The table lists mean nearest-neighbour distance and surface energy for 7 films with (10-10) faces, calculated at the SevenNet-l3i5 level with SevenNet.

\begin{tabular}{lrrrr}
\hline
crystal & crystal structure & film & mean nearest-neighbour distance (Å) & surface energy (J/m²) \\
\hline
ZnO(10-10) & wurtzite & 5.6 Å & 1.903 & 0.79 \\
NbSiC2(10-10) & P6\_3mc & 8.3 Å & 1.930 & 1.54 \\
BeS(10-10) & wurtzite & 8.9 Å & 2.056 & 0.54 \\
Ti4Al2CN(10-10) & P-3m1 & 13.0 Å & 2.249 & 1.99 \\
Zr2InC(10-10) & P6\_3/mmc & 8.7 Å & 2.471 & 1.48 \\
Ti(10-10) & P6/mmm & 10.6 Å & 2.617 & 1.64 \\
Ru(10-10) & hcp & 14.0 Å & 2.660 & 2.82 \\
\hline
\end{tabular}

The mean nearest-neighbour distance ranges from 1.903 Å for ZnO(10-10) to 2.660 Å for Ru(10-10). A larger mean nearest-neighbour distance tends to go with a higher surface energy. Counter to this, the surface energy of BeS(10-10) (0.54 J/m²) is lower than that of ZnO(10-10) (0.79 J/m²), although BeS(10-10) has the larger mean nearest-neighbour distance (2.056 Å against 1.903 Å).